Using VASP 6.6.1 with G0W0@PBE, we computed the band gaps of 12 crystals that contain tin. The results are listed in the table. The atomic positions and cell shapes came from an earlier relaxation with r2SCAN. The column with the mean atomic mass was added from the formulas and was not an output of the calculations.

| crystal | structure | band gap (eV) | mean atomic mass (u) |
|---|---|---|---|
| SrSnB2O6 | R-3 | 6.29 | 32.39 |
| SnSiO4 | P2_1/c | 4.15 | 35.13 |
| SiGeSn2O8 | Cmmm | 3.33 | 38.84 |
| SiSnC2 | P-4m2 | 1.55 | 42.70 |
| Sr2ZrSnO6 | Fm-3m | 5.74 | 48.12 |
| SnO2 | C2/c | 2.55 | 50.24 |
| SnC | P6_3mc | 1.29 | 65.36 |
| Si2Sn2Se7S | P1 | 2.74 | 73.20 |
| SiSn | zinc blende | 0.90 | 73.40 |
| GeSnSeS | R3m | 0.45 | 75.59 |
| Sn2TeS3 | C2 | 2.48 | 76.87 |
| YVNi2Sn2 | R3m | 0.60 | 82.44 |

I found that a higher mean atomic mass usually went together with a smaller band gap. An exception to this was Si2Sn2Se7S: its mean atomic mass (73.20 u) was higher than that of SiSnC2 (42.70 u), but its band gap (2.74 eV) was larger than that of SiSnC2 (1.55 eV).